### Computed density of states near the Fermi level and outward shift of the neighbours of point defects in crystals that contain titanium

For 16 point defects in crystals that contain titanium I computed density of states near the Fermi level and outward shift of the neighbours at the PBE level in Quantum ESPRESSO 7.5. The table gives the values.

```
crystal    crystal structure                                               defect  DOS within 0.4 eV of the Fermi level (states/eV per atom)  mean outward shift of neighbours (Å)
Ti2Zn                 I4/mmm                         Ti vacancy, cell of 26 atoms                                                        1.0                                -0.059
TiAlNi2              Heusler                         Al vacancy, cell of 31 atoms                                                        0.8                                -0.004
BaTi2As2O             P4/mmm                  Ti-on-As antisite, cell of 24 atoms                                                        0.8                                -0.078
Ti2SiGe                 Pmmm                         Ge vacancy, cell of 31 atoms                                                        0.7                                -0.042
Ti4Si3Ge                Cmmm           Ti vacancy (site 2 of 5), cell of 31 atoms                                                        0.7                                -0.044
HfTiN                   Cmmm  N vacancy (next to 2 Hf and 4 Ti), cell of 23 atoms                                                        0.6                                 0.045
TiWSi2                  Imm2                          W vacancy, cell of 31 atoms                                                        0.5                                -0.075
Ti4GaBiC2              P-6m2                         Bi vacancy, cell of 31 atoms                                                        0.5                                 0.015
TiAl4Cu                I-4m2                         Cu vacancy, cell of 23 atoms                                                        0.4                                -0.015
TiNb2MoN4               P3m1    Mo-on-Nb antisite (site 2 of 2), cell of 32 atoms                                                        0.4                                -0.015
Ti3CN2                 P-3m1                          N vacancy, cell of 23 atoms                                                        0.4                                 0.066
HfTi2NbN4               P3m1                         Nb vacancy, cell of 31 atoms                                                        0.4                                 0.070
Sr2TiRuO6             P4/mmm           O vacancy (next to 2 Ti), cell of 29 atoms                                                        0.3                                 0.093
TiTaAl6               P4/mmm                  Al-on-Ta antisite, cell of 32 atoms                                                        0.3                                 0.028
Ti2CN                 P4/mmm                    N-on-C antisite, cell of 32 atoms                                                        0.3                                 0.015
HfTiC2                  R-3m                  Hf-on-Ti antisite, cell of 28 atoms                                                        0.2                                 0.045
```

Sorting by density of states near the Fermi level shows a tendency: the crystals with a higher density of states near the Fermi level mostly have a smaller outward shift of the neighbours. This does not hold for the Al vacancy in TiAlNi2 and the W vacancy in TiWSi2. Although the Al vacancy in TiAlNi2 has the higher density of states near the Fermi level (0.8 states/eV per atom against 0.5 states/eV per atom), its outward shift of the neighbours of -0.004 Å is larger than that of the W vacancy in TiWSi2, -0.075 Å. Comparing the N vacancy in HfTiN with the Cu vacancy in TiAl4Cu gives another exception. The N vacancy in HfTiN has the higher density of states near the Fermi level, 0.6 states/eV per atom compared with 0.4 states/eV per atom. Its outward shift of the neighbours, however, is larger, with 0.045 Å for the N vacancy in HfTiN and -0.015 Å for the Cu vacancy in TiAl4Cu.